### Results for crystals that contain antimony: band gaps

For 10 crystals that contain antimony I calculated the band gaps with PBE, using Quantum ESPRESSO, and the following table sets out the results. These values rest on structures that had already been relaxed, using PBEsol rather than the present method. Unlike the other values, the mean atomic mass follows from the chemical formula and not from the calculations. I should add that calculations of this kind cannot show whether every crystal here can be made. Some exist only on paper.

```
crystal	mean atomic mass (u)	band gap (eV)
NiReSb (half-Heusler)	122.2	0.00
Zr4Al2SbP (Pm)	71.4	0.00
BaSrNiSbO6 (F-43m)	50.1	0.00
Ba2NbSbO6 (P4/mmm)	58.5	0.00
PdSb2 (C2/c)	116.6	0.00
Al4SbAs2P (R3m)	51.3	0.46
Al4Sb3As (R3m)	68.5	0.41
AlSb (zinc blende)	74.4	1.24
Ca4Sb2Se (P-6m2)	69.0	1.12
Al8Sb3AsP4 (R3m)	48.7	0.58
```

I would single out Al4Sb3As and Ca4Sb2Se: close in mean atomic mass (68.5 u, 69.0 u), clearly apart in band gap (0.41 eV, 1.12 eV). A plot of band gap against mean atomic mass for these crystals would show no clear trend.